Values of density, mean nearest-neighbour distance and formation energy were calculated for 10 crystals that contain titanium using PBE in VASP 6.6.1 and are tabulated here. Unlike the other columns, the mean atomic mass follows from the formula alone. Measured volumes are usually slightly smaller than those from PBE. The calculated densities are therefore slightly too low. Not every crystal here is known to be makeable. Some exist only on paper, and calculations of this kind do not settle the question.

```
crystal    structure  density (g/cm³)  mean nearest-neighbour distance (Å)  mean atomic mass (u)  formation energy (eV/atom)
TiSi3O8         C222              3.8                               1.8042                 21.68                     -2.6454
ZrTiGe2O8      P-42m              5.4                               1.8830                 34.36                     -2.2409
BaTi2PbO6       Amm2              6.7                               2.0263                 53.63                     -2.7086
Ti4O5           I4/m              4.9                               2.0470                 30.16                     -2.7227
TiNb5C5           Cm              7.2                               2.1325                 52.04                     -0.7503
TiTaNbC3        Imm2              9.1                               2.2015                 59.63                     -0.7632
ZrTiS4          Cmmm              3.4                               2.4580                 44.56                     -1.2782
ZrTi2VSi4       Pmm2              4.7                               2.5747                 43.78                     -0.4555
TiNb3Ru5W         Pm             10.9                               2.6315                101.58                     -0.2698
TiCuSn        P6_3mc              7.4                               2.6634                 76.71                     -0.2216
```

The largest and smallest values of density are found for TiNb3Ru5W (10.9 g/cm³) and ZrTiS4 (3.4 g/cm³) respectively. There is a positive tendency: where the mean atomic mass is higher, the density is usually higher. Compare ZrTiS4 and Ti4O5: the mean atomic mass is 44.56 u for ZrTiS4 and 30.16 u for Ti4O5, so ZrTiS4 has the higher mean atomic mass. Its density is nevertheless lower, at 3.4 g/cm³ against 4.9 g/cm³. The volume per atom explains why ZrTiS4 is the less dense of the two despite its heavier atoms: 21.65 Å³ for ZrTiS4, compared with 10.22 Å³ for Ti4O5. Crystals that contain niobium, 3 in total, average 9.1 g/cm³ in density, compared with 5.2 g/cm³ for the remaining ones.